### Computed lattice parameter a, density and formation energy for crystals of space group R3

The table below lists the lattice parameter a, density and formation energy of 10 crystals of space group R3, all calculated with r2SCAN+rVV10 in the unnamed plane-wave code.

| crystal | a (Å) | density (g/cm³) | formation energy (eV/atom) |
|---|---|---|---|
| TiFeCl6 | 6.040 | 2.88 | -1.607 |
| Cr2SiGeSe6 | 6.285 | 5.06 | -0.623 |
| LaSc2GaO6 | 5.423 | 5.50 | -3.401 |
| SnSb2O6 | 5.585 | 5.83 | -1.374 |
| TiZn2SnO6 | 5.181 | 6.06 | -2.225 |
| Ni3RuSi4 | 6.342 | 7.06 | -0.514 |
| LaGaIn2O6 | 5.501 | 7.10 | -2.390 |
| GaIn3O6 | 5.369 | 7.19 | -1.935 |
| Co3PdSi4 | 6.310 | 7.26 | -0.405 |
| Ni3IrSi4 | 6.411 | 8.58 | -0.451 |

On the whole, the formation energy is higher where the lattice parameter a is larger. LaSc2GaO6 and TiZn2SnO6 go against this trend. LaSc2GaO6 has the larger lattice parameter a of the two (5.423 Å against 5.181 Å), yet its formation energy, -3.401 eV/atom, is lower than that of TiZn2SnO6, -2.225 eV/atom. The formation energy ranges from -3.401 eV/atom for LaSc2GaO6 to -0.405 eV/atom for Co3PdSi4. The mean formation energy is -0.498 eV/atom for the 4 crystals that contain silicon and -2.155 eV/atom for all other crystals in the table.